Computed formation energy and shear modulus for crystals of space group Cmm2

For 8 crystals of space group Cmm2, the formation energy and shear modulus have been calculated with PBEsol, using VASP. The results are collected in the table below.

\begin{tabular}{lrr}
\hline
crystal & formation energy (eV/atom) & shear modulus (GPa) \\
\hline
Al2In2Sb3As & -0.12 & 25.74 \\
Hf2GeSnO8 & -2.65 & 105.02 \\
Mg3CdI2N2 & -0.58 & 18.89 \\
ZnIn2Se2S2 & -0.60 & 21.54 \\
Mg3CdSe2S2 & -1.13 & 16.38 \\
TaNbW2O8 & -2.33 & 120.48 \\
Mg3HgSe2S2 & -1.02 & 15.89 \\
Al2Ga2SbAs3 & -0.28 & 37.57 \\
\hline
\end{tabular}

The values of shear modulus and formation energy do not appear to be related in any systematic way here. At the upper end of the range, Al2In2Sb3As reaches a formation energy of -0.12 eV/atom. At the lower end stands Hf2GeSnO8, with -2.65 eV/atom.